This table lists the work function and density of states near the Fermi level of 11 films that contain tungsten, as calculated with r2SCAN in VASP. Before these calculations, all structures were relaxed with PBE.

| crystal | crystal structure | film | work function (eV) | DOS within 0.2 eV of the Fermi level (states/eV per atom) |
|---|---|---|---|---|
| HfTaWC3(001) | – | 10 Å, W at the surface | 4.71 | 0.306 |
| W2MoSi6(001) | Immm | 19.4 Å | 5.00 | 0.319 |
| W3MoSi8(010) | Immm | 11.8 Å | 4.61 | 0.331 |
| WSi2(001) | I4/mmm | 11.8 Å | 4.61 | 0.378 |
| TaWMoSi6(001) | – | 10 Å, Ta at the surface | 4.95 | 0.422 |
| HfWO4(010) | Cmmm | 7.0 Å | 3.70 | 0.562 |
| IrWO4(100) | Cmmm | 9.9 Å | 5.73 | 0.604 |
| PtW(001) | Pmma | 15.0 Å | 5.21 | 0.715 |
| TaW2(10-10) | CdI2 type | 7.9 Å | 4.29 | 0.912 |
| NbW2Mo2(010) | Cm | 6.8 Å | 4.74 | 0.937 |
| NbW2(100) | Fmmm | 6.4 Å | 4.10 | 1.107 |

With 5.73 eV, IrWO4(100) has the largest work function listed, while HfWO4(010) has the smallest at 3.70 eV. No clear relation between work function and density of states near the Fermi level can be seen in this table. With almost equal work function (4.71 eV for HfTaWC3(001), 4.74 eV for NbW2Mo2(010)), the two still differ clearly in density of states near the Fermi level: 0.306 states/eV per atom and 0.937 states/eV per atom.